# Calculated surface energy, minimum direct gap and ionisation energy of films with (11-20) faces

The table below lists the surface energy, minimum direct gap and ionisation energy of 12 films with (11-20) faces, calculated with PBE in the unnamed code.

```
crystal             crystal structure    film  surface energy (J/m²)  minimum direct gap (eV)  ionisation energy (eV)
AlInAs2(11-20)                    R3m   6.3 Å                  0.569                     0.63                   5.161
In2SbP(11-20)                    P3m1   4.4 Å                  0.277                     1.64                   5.226
AlInCu2O4(11-20)                P-3m1   6.2 Å                  0.572                     0.50                   4.724
AlN(11-20)                   wurtzite   7.8 Å                  2.218                     2.70                   5.647
In3AsP2(11-20)                   P3m1   6.4 Å                  0.566                     0.94                   5.121
InTlP2(11-20)                     R3m  10.7 Å                  0.481                     0.53                   5.051
BN(11-20)                    wurtzite   5.1 Å                  2.077                     3.93                   6.564
SnPb4Te2Se3(11-20)                R3m   8.9 Å                  0.207                     1.04                   4.703
MgZn2O3(11-20)                   P3m1   9.8 Å                  1.008                     1.64                   5.627
Cd2TeSe(11-20)                   P3m1   4.5 Å                  0.154                     2.15                   5.715
Ga3InSb4(11-20)                   R3m   6.7 Å                  0.409                     0.42                   4.601
Y2ScAlO6(11-20)                 P-6m2   7.1 Å                  0.985                     3.21                   5.113
```

- The ionisation energy ranges from 4.601 eV for Ga3InSb4(11-20) to 6.564 eV for BN(11-20).
- A positive relation between minimum direct gap and ionisation energy is apparent. Crystals whose minimum direct gap is larger generally have a higher ionisation energy, though not in every case.
- An exception is Y2ScAlO6(11-20). Its minimum direct gap (3.21 eV) is larger than that of MgZn2O3(11-20) (1.64 eV), yet its ionisation energy, 5.113 eV, is lower than the 5.627 eV of MgZn2O3(11-20).
- The mean ionisation energy is 4.981 eV for the 6 entries that contain indium and 5.562 eV for all other entries.